**Calculated maximum gap near the Fermi level and change in volume per atom of point defects in crystals that contain oxygen**

The table below lists the maximum gap near the Fermi level and change in volume per atom of 9 point defects in crystals that contain oxygen, all calculated with PBEsol in VASP 6.6.1.

```
crystal    crystal structure                      defect  max. gap near the Fermi level (eV)  change in volume (%)
LuNbSi2O8              I-4m2  Fe-doped, cell of 36 atoms                               0.645                   1.1
In2O3                   Pbcn                    6.25% Ga                               0.915                  -1.5
YTaO4                   P2/c                     12.5% P                               0.998                  18.0
MgZnO2                   R3m  La-doped, cell of 32 atoms                               1.150                   5.0
Mg3ZnO4                Pm-3m  Ag-doped, cell of 32 atoms                               1.383                   2.1
Ba2TiSnO6               Amm2  Zr-doped, cell of 40 atoms                               2.155                   1.3
NaLaTi2O6              I-42m                    12.5% Nb                               2.181                   1.2
BaTiO3                   R3m                    14.3% In                               2.470                   2.0
TiZnO3                   R3c  Al-doped, cell of 40 atoms                               2.827                  -0.9
```

In this table there is no clear relation between the maximum gap near the Fermi level and the change in volume per atom. The largest maximum gap near the Fermi level in the table belongs to Al-doped TiZnO3, at 2.827 eV, and the smallest to Fe-doped LuNbSi2O8, at 0.645 eV.